## Summary of density of states near the Fermi level, formation energy, density and minimum optical phonon frequency for crystals of three elements

Listed below are 14 crystals of three elements together with their density of states near the Fermi level, formation energy, density and minimum optical phonon frequency. These values were obtained from LDA calculations in CP2K.

| crystal | structure | DOS within 0.2 eV of the Fermi level (states/eV per atom) | formation energy (eV/atom) | density (g/cm³) | min. optical phonon at Γ (cm⁻¹) |
|---|---|---|---|---|---|
| Zn2PH | P-6m2 | 0.088 | 0.12 | 4.395 | -427.66 |
| AlP3N4 | Pmm2 | 0.276 | -0.06 | 3.290 | -403.31 |
| TiInP2 | P4/mmm | 0.507 | -0.40 | 5.285 | -79.89 |
| BSbP2 | P-3m1 | 0.265 | 0.05 | 4.787 | -47.88 |
| AlSb2P3 | I-4m2 | 0.262 | 0.14 | 4.126 | -36.76 |
| AlTlCu | Fmmm | 0.344 | 0.12 | 8.672 | 28.44 |
| Ni4Te3Se | P4mm | 0.877 | -0.11 | 7.770 | 36.47 |
| In4Se3S | Pm-3m | 0.497 | -0.48 | 6.472 | 36.82 |
| InBSb2 | P-4m2 | 0.094 | 0.39 | 6.173 | 48.84 |
| AlGaCu | Fmmm | 0.328 | -0.12 | 6.202 | 93.05 |
| CdNi3C | Pm-3m | 0.803 | -0.03 | 9.251 | 128.21 |
| Si3GeC2 | I-4m2 | 0.186 | 0.17 | 3.923 | 132.36 |
| MnCoTe | half-Heusler | 0.417 | 0.03 | 8.435 | 187.83 |
| TiVB2 | P4/mmm | 0.371 | -0.42 | 4.953 | 248.10 |

The data indicate that density of states near the Fermi level and formation energy tend to move in opposite directions. A higher density of states near the Fermi level is mostly accompanied by a lower formation energy. This does not hold for CdNi3C and TiVB2. The density of states near the Fermi level is 0.803 states/eV per atom for CdNi3C and 0.371 states/eV per atom for TiVB2, whereas the formation energy is -0.03 eV/atom for CdNi3C and -0.42 eV/atom for TiVB2, so that the formation energy of CdNi3C is higher. A mean density of states near the Fermi level of 0.207 states/eV per atom is obtained for the 3 crystals that contain antimony, against 0.427 states/eV per atom for all others. The highest density of states near the Fermi level in the table belongs to Ni4Te3Se (0.877 states/eV per atom). The lowest belongs to Zn2PH (0.088 states/eV per atom). Where a frequency in this table is negative, it represents an imaginary mode. A structure with such a mode is not stable in this form.